Below are the calculated distance to the site's neighbours, density of states near the Fermi level and change in volume per atom of 9 zinc-doped crystals that contain phosphorus. All values come from PBEsol calculations in VASP.

```
crystal     crystal structure                      defect  mean distance to neighbours (Å)  DOS within 0.4 eV of the Fermi level (states/eV per atom)  change in volume (%)
Al4In2As5P               P3m1  Zn-doped, cell of 36 atoms                            2.677                                                       0.35                   0.0
SnP                 rock salt  Zn-doped, cell of 32 atoms                            2.665                                                       0.30                  -1.8
Li2AgP               P6_3/mmc  Zn-doped, cell of 24 atoms                            2.652                                                       0.10                  -0.8
Cu3PTe4                 I-42m  Zn-doped, cell of 32 atoms                            2.643                                                       0.31                   0.9
AlB3Sb2P2                Cmm2  Zn-doped, cell of 32 atoms                            2.451                                                       0.15                   2.2
InBP2                    P3m1  Zn-doped, cell of 36 atoms                            2.297                                                       0.15                  -2.2
GaB5As3P3                P3m1  Zn-doped, cell of 36 atoms                            2.257                                                       0.06                   2.8
AlGa2PN2                 P3m1  Zn-doped, cell of 36 atoms                            2.130                                                       0.06                  -0.2
Al3Ga3PN5                P3m1  Zn-doped, cell of 36 atoms                            2.068                                                       0.04                   0.3
```

Crystals with a higher density of states near the Fermi level mostly have a larger distance to the site's neighbours as well. The tendency fails for Zn-doped AlB3Sb2P2 and Zn-doped Li2AgP. Although Zn-doped AlB3Sb2P2 has the higher density of states near the Fermi level, 0.15 states/eV per atom against 0.10 states/eV per atom, its distance to the site's neighbours of 2.451 Å is smaller than the 2.652 Å of Zn-doped Li2AgP. Of the crystals listed, Zn-doped Al4In2As5P has the largest distance to the site's neighbours (2.677 Å) and Zn-doped Al3Ga3PN5 the smallest (2.068 Å). Crystals that contain gallium, 3 in this table, reach a mean distance to the site's neighbours of 2.152 Å. The remaining crystals have a mean of 2.564 Å.